Calculations with SevenNet-l3i5 in SevenNet provide the density, mean nearest-neighbour distance and formation energy of 7 crystals with the zinc-blende structure, which are set out in the table below. Unlike the other columns, the mean atomic mass is not calculated but simply follows from the formula of each crystal.

| crystal | mean atomic mass (u) | density (g/cm³) | mean nearest-neighbour distance (Å) | formation energy (eV/atom) |
|---|---|---|---|---|
| CuTe | 96 | 6.31 | 2.537 | -0.03 |
| BeTe | 68 | 4.98 | 2.454 | -0.39 |
| CoGe | 66 | 6.23 | 2.250 | 0.41 |
| NiGe | 66 | 5.93 | 2.285 | 0.24 |
| NbP | 62 | 4.79 | 2.407 | -0.14 |
| AlP | 29 | 2.31 | 2.382 | -0.65 |
| SiC | 20 | 3.17 | 1.897 | -0.27 |

Of all the crystals listed, CoGe shows the highest formation energy (0.41 eV/atom), while the lowest formation energy belongs to AlP (-0.65 eV/atom). Looking across the table, the formation energy is mostly higher where the density is higher, even if this does not hold for every pair of crystals.

The comparison between CuTe and CoGe does not fit this picture. The density of CuTe is 6.31 g/cm³, higher than the 6.23 g/cm³ of CoGe, but the formation energy of CuTe is lower, at -0.03 eV/atom compared with 0.41 eV/atom. Although the density of CuTe (6.31 g/cm³) is almost identical to that of CoGe (6.23 g/cm³), the two differ markedly in formation energy, with -0.03 eV/atom against 0.41 eV/atom.